Comparing electron affinity, ionisation energy and band gap across films with (110) faces

All values in the table are calculated results: the electron affinity, ionisation energy and band gap of 13 films with (110) faces, obtained with revTPSS in VASP 6.6.1. We did not relax the structures in this step. They had already been relaxed with PBEsol.

| crystal | crystal structure | film | electron affinity (eV) | ionisation energy (eV) | band gap (eV) |
|---|---|---|---|---|---|
| SiGeO4(110) | C222_1 | 10.0 Å | 4.1 | 8.109 | 3.984 |
| TiSnS4(110) | Imma | 5.0 Å | 5.2 | 6.043 | 0.869 |
| CuBS2(110) | I-42d | 3.5 Å | 3.6 | 5.867 | 2.239 |
| CsCl(110) | CsCl type | 8.6 Å | 0.8 | 5.449 | 4.660 |
| BaPbTe2(110) | – | 10 Å, Pb at the surface | 4.4 | 5.325 | 0.884 |
| Si(110) | diamond | 3.8 Å, H-capped | 3.0 | 5.185 | 2.215 |
| InN(110) | zinc blende | 14.1 Å | 4.8 | 5.153 | 0.316 |
| GaAs(110) | zinc blende | 10.0 Å | 4.2 | 4.939 | 0.708 |
| InAs(110) | – | 9 Å, As at the surface | 3.9 | 4.930 | 0.991 |
| HgTe(110) | – | 12 Å, Te at the surface | 4.3 | 4.830 | 0.518 |
| SiGe(110) | zinc blende | 9.8 Å, H-capped | 3.5 | 4.584 | 1.039 |
| In2SbAs(110) | – | 9 Å, Sb at the surface | 3.8 | 4.471 | 0.678 |
| CsKSe(110) | half-Heusler | 5.7 Å | 1.1 | 3.123 | 2.002 |

Of all the crystals in the table, CsCl(110) has the largest band gap (4.660 eV) and InN(110) the smallest (0.316 eV). In general, the electron affinity goes down as the band gap goes up, although not in every case. This does not hold for SiGeO4(110) and SiGe(110), though: the band gap of SiGeO4(110) is larger (3.984 eV compared with 1.039 eV), yet its electron affinity is larger than that of SiGe(110) (4.1 eV compared with 3.5 eV).